## Table of surface energy and density of states near the Fermi level for films that contain antimony

Here 17 films that contain antimony are compared by their surface energy and density of states near the Fermi level, each value calculated with PBEsol as implemented in the unnamed plane-wave code.

| crystal | crystal structure | film | surface energy (J/m²) | DOS within 0.2 eV of the Fermi level (states/eV per atom) |
|---|---|---|---|---|
| Co2SbAs(010) | Cm | 5.5 Å | 1.545 | 1.1 |
| YScSb(100) | P4/nmm | 10.7 Å | 1.306 | 1.2 |
| Y2Mn2AlSb(010) | Amm2 | 7.9 Å | 1.215 | 0.9 |
| Ni2SbAs(11-20) | P-6m2 | 5.6 Å | 1.204 | 0.7 |
| DyNiSb(110) | half-Heusler | 4.4 Å | 1.186 | 2.5 |
| ThSb2(100) | P4/nmm | 6.5 Å | 1.186 | 0.9 |
| GaPd2Sb(100) | Pmn2_1 | 7.4 Å | 1.154 | 0.4 |
| NiSb2(010) | Pnnm | 6.3 Å | 1.069 | 0.9 |
| Pt2Bi3Sb(0001) | R-3 | 11.9 Å | 1.044 | 0.6 |
| V2SbTeS(010) | P2_1/m | 9.9 Å | 1.038 | 0.7 |
| LaAgSb2(100) | P4/nmm | 4.4 Å | 0.927 | 0.4 |
| Ni3Sn2Sb2(001) | C2/m | 15.3 Å | 0.867 | 0.5 |
| BaZnPdSb2(110) | P4/nmm | 7.1 Å | 0.711 | 0.5 |
| SrCu2Sb2(110) | P4/nmm | 9.0 Å | 0.710 | 0.4 |
| NiSbS(001) | P2_13 | 8.8 Å | 0.615 | 0.4 |
| Sr3Zn4Sb4(110) | Immm | 6.6 Å | 0.372 | 0.3 |
| Rb2SbCl6(111) | Fm-3m | 17.5 Å | 0.059 | 0.4 |

If the rows are compared pairwise, the one with the higher surface energy usually also has the higher density of states near the Fermi level. Compare GaPd2Sb(100) with Ni3Sn2Sb2(001). With 1.154 J/m² against 0.867 J/m², GaPd2Sb(100) has the higher surface energy, and still its density of states near the Fermi level is lower: 0.4 states/eV per atom against 0.5 states/eV per atom.

Another exception appears with Y2Mn2AlSb(010) and DyNiSb(110): Y2Mn2AlSb(010) has the higher surface energy (1.215 J/m² against 1.186 J/m²), yet its density of states near the Fermi level is lower than that of DyNiSb(110) (0.9 states/eV per atom against 2.5 states/eV per atom). Both Ni2SbAs(11-20) and DyNiSb(110) have close values of surface energy (1.204 J/m² and 1.186 J/m²), yet Ni2SbAs(11-20) has a density of states near the Fermi level of 0.7 states/eV per atom and DyNiSb(110) one of 2.5 states/eV per atom. Of all entries, Co2SbAs(010) shows the highest surface energy (1.545 J/m²), while Rb2SbCl6(111) shows the lowest (0.059 J/m²).